**Calculated effective electron mass and effective hole mass of sheets that contain sulfur**

Below are the effective electron mass and effective hole mass of 7 sheets that contain sulfur, each obtained from an LDA (VWN) calculation in FLEUR MaX-R8.1. All structures had been relaxed with PBE+D3(BJ) prior to the calculations.

| crystal | form | electron mass (mₑ) | hole mass (mₑ) |
|---|---|---|---|
| Sb2S3 | 2 layers | 0.14 | 0.9 |
| WS2 | single layer | 0.31 | 0.4 |
| SnSeS | 4 layers | 0.35 | 0.3 |
| PtS2 | 3 layers | 0.35 | 1.0 |
| SnS2 | single layer | 0.37 | 0.4 |
| WSeS | 3 layers | 0.54 | 0.7 |
| MoS2 | 4 layers | 0.62 | 0.7 |

Across these crystals, the effective electron mass does not follow the effective hole mass in any clear way.